The table lists the mean nearest-neighbour distance and surface energy of 12 films with (010) faces, calculated with PET-OMat-S in UPET 0.3.1.

\begin{tabular}{lrrrr}
\hline
crystal & crystal structure & film & mean nearest-neighbour distance (Å) & surface energy (J/m²) \\
\hline
NiPdGe2(010) & P2\_1/m & 3.6 Å & 2.38 & 0.91 \\
Zr3Hf2N5(010) & Immm & 6.8 Å & 2.23 & 1.14 \\
YTaO4(010) & P2/c & 5.4 Å & 1.95 & 0.54 \\
LiBeBO3(010) & P-1 & 11.9 Å & 1.50 & 1.21 \\
TaNbSb2(010) & Imm2 & 9.3 Å & 2.78 & 1.64 \\
Ti2CrN3(010) & Immm & 6.3 Å & 2.05 & 0.91 \\
Al2InAs3(010) & Imm2 & 6.2 Å & 2.50 & 0.70 \\
ScAlN2(010) & Cm & 10.2 Å & 1.91 & 1.56 \\
AlInB2Sb4(010) & Cm & 8.1 Å & 2.41 & 0.31 \\
TiVSi4(010) & P2\_1/m & 7.1 Å & 2.45 & 1.57 \\
Si6GeC(010) & Cm & 7.4 Å & 2.12 & 1.27 \\
TaVP2(010) & Imm2 & 6.6 Å & 2.39 & 2.52 \\
\hline
\end{tabular}

The mean nearest-neighbour distance and the surface energy vary here without an evident connection. The surface energy ranges from 0.31 J/m² for AlInB2Sb4(010) to 2.52 J/m² for TaVP2(010).